Calculated band gap, effective hole mass and effective electron mass of crystals of three elements

For 10 crystals of three elements, the band gap, effective hole mass and effective electron mass were calculated with LDA (VWN). The calculations were run in FLEUR, and the results are collected in the table. The crystal structures had been relaxed with PBE before these calculations. The mean atomic mass column is obtained from the formula alone, not from the calculations.

| crystal | structure | band gap (eV) | hole mass (mₑ) | mean atomic mass (u) | electron mass (mₑ) |
|---|---|---|---|---|---|
| BiHS | P4/nmm | 0.310 | 0.47 | 80.68 | 0.2 |
| YAlN2 | P4/mmm | 0.330 | 0.19 | 35.98 | 0.1 |
| ZrSn3S8 | R-3m | 0.462 | 0.94 | 58.65 | 0.5 |
| NaCoO2 | R-3m | 0.683 | 4.48 | 28.48 | 1.1 |
| ZnSiN2 | R3m | 0.691 | 0.57 | 30.37 | 0.2 |
| Sc2SeO2 | I4/mmm | 1.092 | 0.49 | 40.18 | 3.2 |
| AlInP2 | P-4m2 | 1.364 | 0.22 | 50.94 | 0.1 |
| Li6HgO4 | P4_2/nmc | 1.799 | 2.04 | 27.84 | 0.5 |
| SiGeS4 | I-4 | 2.159 | 1.23 | 38.16 | 1.0 |
| ZrHfO4 | R-3m | 3.288 | 0.70 | 55.62 | 0.9 |

Crystals with a larger effective electron mass tend to have a larger effective hole mass as well. This does not hold for every pair. Sc2SeO2 has a larger effective electron mass than Li6HgO4 (3.2 mₑ against 0.5 mₑ), but a smaller effective hole mass (0.49 mₑ against 2.04 mₑ). Among the listed crystals, 4 contain oxygen. Their mean effective electron mass is 1.4 mₑ, against 0.3 mₑ for the others.